Results for crystals that contain nitrogen: mean nearest-neighbour distance, Young's modulus and bulk modulus

Below are mean nearest-neighbour distance, Young's modulus and bulk modulus for 10 crystals that contain nitrogen. All numbers come from our own MACE-MPA-0+D3(BJ) calculations in MACE. Some of these crystals exist only on paper, and calculations like these do not show which of them can be made.

```
crystal	structure	mean nearest-neighbour distance (Å)	Young's modulus (GPa)	bulk modulus (GPa)
YSc7In4N12	I4mm	2.2408	313.28	188
Y2Sc2AlN5	C2/m	2.2155	302.53	185
YAl4N5	Immm	2.0345	277.18	225
YSc2In2N5	R-3m	2.3084	267.37	176
ScAlN2	Pmn2_1	1.9419	186.35	157
Y2AlGa2InN6	P1	1.9904	139.79	146
Ge2N2O	Cmc2_1	1.7991	129.11	85
SiGe2Sn3N8	Pm	1.8645	115.74	156
Si3Pb3N8	P-6	1.8555	84.35	78
SrLi4N2	I4_1/amd	2.0256	70.79	61
```

Among these crystals, YSc2In2N5 shows the largest mean nearest-neighbour distance (2.3084 Å), while Ge2N2O shows the smallest (1.7991 Å). The table shows the mean nearest-neighbour distance mostly following the Young's modulus: higher Young's modulus, larger mean nearest-neighbour distance. Compare Ge2N2O with SrLi4N2: the Young's modulus of Ge2N2O is higher (129.11 GPa against 70.79 GPa), and still its mean nearest-neighbour distance is smaller, at 1.7991 Å against 2.0256 Å.